## Minimum direct gap and formation energy for a set of crystals of space group Pnma that contain oxygen

I run rev-vdW-DF2 calculations in VASP for 10 crystals of space group Pnma that contain oxygen, and the table shows the resulting minimum direct gap and formation energy.

| crystal | minimum direct gap (eV) | formation energy (eV/atom) |
|---|---|---|
| LaScO3 | 3.92 | −3.79 |
| ScHO2 | 4.65 | −2.78 |
| MgGeO3 | 2.95 | −2.26 |
| MgGeO2 | 1.33 | −2.09 |
| MoO3 | 2.63 | −2.08 |
| SnSO4 | 4.04 | −1.53 |
| GeSnO2 | 2.36 | −1.34 |
| GePbO2 | 2.15 | −1.30 |
| ZnGeO2 | 1.18 | −1.17 |
| CdGeO2 | 2.05 | −1.13 |

I see a tendency for the minimum direct gap to be smaller in crystals whose formation energy is higher. GeSnO2 and MgGeO2 go against this: GeSnO2 has the higher formation energy (−1.34 eV/atom against −2.09 eV/atom), yet its minimum direct gap is larger, 2.36 eV against 1.33 eV. I find the same kind of exception when I compare SnSO4 with MgGeO3. With −1.53 eV/atom against −2.26 eV/atom, SnSO4 has the higher formation energy, and still its minimum direct gap is larger: 4.04 eV, where MgGeO3 gives 2.95 eV. Of all the crystals here, ScHO2 comes out with the largest minimum direct gap (4.65 eV), while ZnGeO2 has the smallest (1.18 eV).